# Crystals of two elements, calculated basal-plane thermal expansion coefficient at 300 K and elastic constant C11

Entries: 11 crystals of two elements. For each, basal-plane thermal expansion coefficient at 300 K and elastic constant C11 as calculated with PBEsol (VASP 6.6.1).

| crystal | basal-plane thermal expansion coefficient at 300 K (×10⁻⁶/K) | C11 (GPa) |
|---|---|---|
| LiMg (WC type) | 24.2 | 41.8 |
| AlF3 (R-3c) | 29.3 | 110.1 |
| MgPt (WC type) | 20.5 | 168.3 |
| Al3Cu2 (P-3m1) | 16.4 | 186.9 |
| YGa2 (P6/mmm) | 11.6 | 190.0 |
| CdPt (WC type) | 16.1 | 217.8 |
| Y2O3 (P-3m1) | 9.4 | 259.3 |
| NiCu3 (P-6m2) | 12.5 | 287.8 |
| WSi (WC type) | 0.9 | 306.2 |
| AlN (wurtzite) | 3.2 | 381.3 |
| MoSi2 (I4/mmm) | 6.2 | 415.9 |

In most rows a higher elastic constant C11 goes with a smaller basal-plane thermal expansion coefficient at 300 K. Exception: MoSi2 has the higher elastic constant C11 (415.9 GPa vs 306.2 GPa for WSi), but its basal-plane thermal expansion coefficient at 300 K is larger (6.2 ×10⁻⁶/K vs 0.9 ×10⁻⁶/K). Range of elastic constant C11: from 41.8 GPa for LiMg to 415.9 GPa for MoSi2.